## Calculated distance to the site's neighbours and density of states near the Fermi level of tungsten-doped crystals

The table gives calculated values for 10 tungsten-doped crystals. It shows the distance to the site's neighbours and density of states near the Fermi level. We used r2SCAN in the unnamed code for all of them.

| crystal | crystal structure | defect | mean distance to neighbours (Å) | DOS within 0.4 eV of the Fermi level (states/eV per atom) |
|---|---|---|---|---|
| NbN | NiAs type | W-doped, cell of 36 atoms | 2.165 | 0.2 |
| Ti3PtSi4 | Pm | W-doped, cell of 32 atoms | 2.605 | 0.5 |
| FeCo | CsCl type | W-doped, cell of 32 atoms | 2.524 | 0.4 |
| MoB2 | R-3m | W-doped, cell of 24 atoms | 2.337 | 0.3 |
| Ta2Nb4C3 | Cm | W-doped, cell of 27 atoms | 2.154 | 0.3 |
| MoP | WC type | W-doped, cell of 36 atoms | 2.454 | 0.4 |
| ZrHfV4 | F-43m | W-doped, cell of 24 atoms | 2.988 | 1.8 |
| ZrHfN2 | P-6m2 | W-doped, cell of 36 atoms | 2.216 | 0.3 |
| Au | fcc | W-doped, cell of 27 atoms | 2.872 | 0.5 |
| CoSi2 | fluorite | W-doped, cell of 24 atoms | 2.315 | 0.3 |

The density of states near the Fermi level and the distance to the site's neighbours tend to rise together. A crystal with a higher density of states near the Fermi level usually has a larger distance to the site's neighbours too. W-doped Ta2Nb4C3 does not fit the trend when compared with W-doped NbN. It has the higher density of states near the Fermi level of the two (0.3 states/eV per atom and 0.2 states/eV per atom). However, its distance to the site's neighbours is smaller (2.154 Å and 2.165 Å).